Calculated maximum atomic spin moment and lattice parameter a of crystals of space group R-3 that contain selenium

Scope: 8 crystals of space group R-3 that contain selenium. Quantities: maximum atomic spin moment and lattice parameter a. Method: PBE, run in VASP.

| crystal | max. spin moment of an atom (μB) | a (Å) |
|---|---|---|
| Cr2Se3 | 3.07 | 6.3487 |
| Mn5CuSe6 | 3.95 | 6.6359 |
| CoMo6Se8 | 2.05 | 9.6953 |
| Fe5CuSe6 | 2.64 | 6.5881 |
| La2CoNiSe6 | 0.41 | 7.2443 |
| FeMo6Se8 | 3.14 | 9.7156 |
| NiMo6Se8 | 0.47 | 9.7627 |
| Mn3SeO6 | 3.97 | 8.8188 |

The extremes of lattice parameter a are 9.7627 Å for NiMo6Se8 and 6.3487 Å for Cr2Se3. In this table, the maximum atomic spin moment and the lattice parameter a show no clear relation. The maximum atomic spin moment of Mn5CuSe6, 3.95 μB, is close to that of Mn3SeO6, 3.97 μB. Their lattice parameters a differ clearly: 6.6359 Å against 8.8188 Å.